# Calculated energy above the bulk, effective electron mass and band gap for sheets that contain sulfur

I calculated the energy above the bulk, effective electron mass and band gap for 8 sheets that contain sulfur with rVV10, using the unnamed code, and put the results in the table below.

```json
[
  {"crystal": "In2SeS", "form": "3 layers", "energy above the bulk (J/m²)": 0.32, "electron mass (mₑ)": 0.2, "band gap (eV)": 0.597},
  {"crystal": "Ga4Se3S", "form": "single layer", "energy above the bulk (J/m²)": 0.31, "electron mass (mₑ)": 0.2, "band gap (eV)": 1.717},
  {"crystal": "InS", "form": "3 layers", "energy above the bulk (J/m²)": 0.33, "electron mass (mₑ)": 0.2, "band gap (eV)": 0.784},
  {"crystal": "InSbS", "form": "2 layers", "energy above the bulk (J/m²)": 0.39, "electron mass (mₑ)": 0.2, "band gap (eV)": 1.278},
  {"crystal": "GaInS2", "form": "2 layers", "energy above the bulk (J/m²)": 0.32, "electron mass (mₑ)": 0.2, "band gap (eV)": 1.115},
  {"crystal": "SiS2", "form": "3 layers", "energy above the bulk (J/m²)": 0.39, "electron mass (mₑ)": 0.3, "band gap (eV)": 1.341},
  {"crystal": "MoS2", "form": "single layer", "energy above the bulk (J/m²)": 0.45, "electron mass (mₑ)": 0.5, "band gap (eV)": 1.597},
  {"crystal": "Mo2SeS3", "form": "single layer", "energy above the bulk (J/m²)": 0.45, "electron mass (mₑ)": 0.5, "band gap (eV)": 1.552}
]
```

Going up in energy above the bulk, the effective electron mass mostly goes up as well: a higher energy above the bulk tends to come with a larger effective electron mass. For the 4 crystals that contain indium, the mean energy above the bulk is 0.34 J/m². For all the others it is 0.40 J/m².